Results for films that contain antimony: ionisation energy, minimum direct gap and electron affinity

This memo collects calculated ionisation energy, minimum direct gap and electron affinity for 9 films that contain antimony. The calculations were run with LDA in SIESTA. All calculations used structures that had been relaxed beforehand with r2SCAN.

| crystal | crystal structure | film | ionisation energy (eV) | minimum direct gap (eV) | electron affinity (eV) |
|---|---|---|---|---|---|
| ScNiSb(110) | half-Heusler | 8.5 Å | 3.841 | 0.165 | 3.7 |
| GaIn2Sb3(010) | Imm2 | 13.5 Å | 4.522 | 0.290 | 4.2 |
| Ga2InB2Sb5(11-20) | R3m | 8.2 Å | 4.720 | 0.502 | 4.4 |
| GeSnSb2Te5(010) | Cm | 6.2 Å | 4.795 | 0.906 | 3.9 |
| Ga2InSb3(100) | I-4m2 | 4.4 Å | 4.831 | 0.790 | 4.0 |
| Al2Ga3Sb4As(100) | Imm2 | 4.3 Å | 5.023 | 0.854 | 4.2 |
| AlGaSbAs(11-20) | P3m1 | 8.4 Å | 5.125 | 1.501 | 4.0 |
| NaSbO3(100) | Pnma | 11.0 Å | 6.211 | 0.856 | 5.4 |
| Na3SbS4(001) | I-43m | 7.1 Å | 6.320 | 2.134 | 4.2 |

At the upper end of the ionisation energy values is Na3SbS4(001), with 6.320 eV. At the lower end is ScNiSb(110), with 3.841 eV. The minimum direct gap and the ionisation energy mostly move in the same direction. A crystal with a larger minimum direct gap usually also has a higher ionisation energy. Compare GeSnSb2Te5(010) and Al2Ga3Sb4As(100): the minimum direct gap is larger for GeSnSb2Te5(010) (0.906 eV as opposed to 0.854 eV), yet the ionisation energy of GeSnSb2Te5(010) is lower, at 4.795 eV against 5.023 eV. Two crystals with nearly equal minimum direct gap are Al2Ga3Sb4As(100) (0.854 eV) and NaSbO3(100) (0.856 eV). Their ionisation energy still differs clearly: 5.023 eV for Al2Ga3Sb4As(100), 6.211 eV for NaSbO3(100).